## Crystals that contain tin: calculated density of states near the Fermi level, longitudinal speed of sound and mean nearest-neighbour distance

The density of states near the Fermi level, longitudinal speed of sound and mean nearest-neighbour distance shown here for 8 crystals that contain tin were not measured but calculated, with PBEsol as implemented in the unnamed code. Values of the mean atomic mass were taken from the chemical formula and did not come from the calculations.

```
crystal        structure  DOS within 0.2 eV of the Fermi level (states/eV per atom)  longitudinal speed of sound (km/s)  mean nearest-neighbour distance (Å)  mean atomic mass (u)
Pt2Sn3          P6_3/mmc                                                        0.3                                 3.8                                 2.72                149.26
HfAgSn             P-62m                                                        0.8                                 3.8                                 2.79                135.02
CuAgSn               R3m                                                        0.3                                 3.6                                 2.66                 96.71
Co2NiCuSn4          C2/m                                                        0.6                                 4.7                                 2.54                 89.37
MgAgSn      half-Heusler                                                        0.4                                 3.9                                 2.79                 83.63
CaCu2Sn2            C2/m                                                        0.4                                 4.1                                 2.65                 80.92
GeSn2C              P3m1                                                        0.2                                 4.3                                 2.34                 80.52
Si5Sn2Pb            Cmm2                                                        0.1                                 4.8                                 2.48                 73.13
```

Of the crystals in the table, Si5Sn2Pb had the highest longitudinal speed of sound, at 4.8 km/s, and CuAgSn the lowest, at 3.6 km/s. The longitudinal speed of sound and the mean atomic mass tended to move in opposite directions: where the longitudinal speed of sound was higher, the mean atomic mass was usually lower. An exception to this tendency was Co2NiCuSn4: its longitudinal speed of sound was higher than that of CaCu2Sn2 (4.7 km/s against 4.1 km/s), yet its mean atomic mass was higher (89.37 u against 80.92 u). Among the crystals in the table, 3 contain silver. Their mean longitudinal speed of sound was 3.8 km/s, while that of the others was 4.3 km/s.